### Mean nearest-neighbour distance and surface energy across films with (0001) faces

Below are the mean nearest-neighbour distance and surface energy of 9 films with (0001) faces, all computed with PBE using GPAW.

\begin{tabular}{lrrrr}
\hline
crystal & crystal structure & film & mean nearest-neighbour distance (Å) & surface energy (J/m²) \\
\hline
Cd(0001) & hcp & 13.2 Å & 3.0200 & 0.24 \\
In3Cd(0001) & P6\_3/mmc & 10.8 Å & 3.2921 & 0.30 \\
Te(0001) & P3\_121 & 17.9 Å & 2.8533 & 0.41 \\
Ag(0001) & hcp & 12.0 Å & 2.9278 & 0.75 \\
Fe2O3(0001) & R-3c & 8.9 Å & 1.8880 & 1.05 \\
AlP(0001) & R-3m & 19.7 Å & 2.3423 & 1.44 \\
GeO2(0001) & P3\_121 & 5.8 Å & 1.7292 & 1.58 \\
Rh(0001) & hcp & 11.0 Å & 2.6801 & 1.91 \\
MoSi2(0001) & P6\_222 & 4.4 Å & 2.5167 & 2.04 \\
\hline
\end{tabular}

Of all entries, MoSi2(0001) has the highest surface energy (2.04 J/m²) and Cd(0001) the lowest surface energy (0.24 J/m²). In most cases, a crystal with a higher surface energy has a smaller mean nearest-neighbour distance. One exception is Rh(0001) compared with Fe2O3(0001): a higher surface energy (1.91 J/m² against 1.05 J/m²), but a larger mean nearest-neighbour distance (2.6801 Å against 1.8880 Å).